Computed values for sheets that contain sulfur: layer spacing, mean nearest-neighbour distance and energy above the bulk

For 9 sheets that contain sulfur I ran PET-MAD-S 1.6+D3(BJ) calculations in UPET 0.3.1. The table shows the resulting layer spacing, mean nearest-neighbour distance and energy above the bulk.

```
crystal,form,layer spacing (Å),mean nearest-neighbour distance (Å),energy above the bulk (J/m²)
HfSnS4,2 layers,5.905,2.5533,0.330
ZrHfTiS6,2 layers,5.773,2.4635,0.403
InS,3 layers,8.164,2.5221,0.318
ZrPtSe2S2,2 layers,5.923,2.4777,0.389
SnS2,5 layers,5.920,2.5708,0.310
SnSeS,4 layers,6.049,2.6280,0.321
TiSn2S6,2 layers,5.857,2.4976,0.360
MoSeS,5 layers,6.359,2.4474,0.477
Mo2TeSe2S,2 layers,6.989,2.4897,0.452
```

As a rough trend, the entries with a larger mean nearest-neighbour distance have a lower energy above the bulk. One case that doesn't fit is HfSnS4 compared with InS. The mean nearest-neighbour distance of HfSnS4 is 2.5533 Å and that of InS is 2.5221 Å, but the energy above the bulk of HfSnS4 (0.330 J/m²) is higher than the 0.318 J/m² of InS. I get the highest energy above the bulk for MoSeS, 0.477 J/m², and the lowest energy above the bulk for SnS2, 0.310 J/m². The mean energy above the bulk is 0.330 J/m² among the 4 crystals that contain tin, against 0.408 J/m² among those that don't.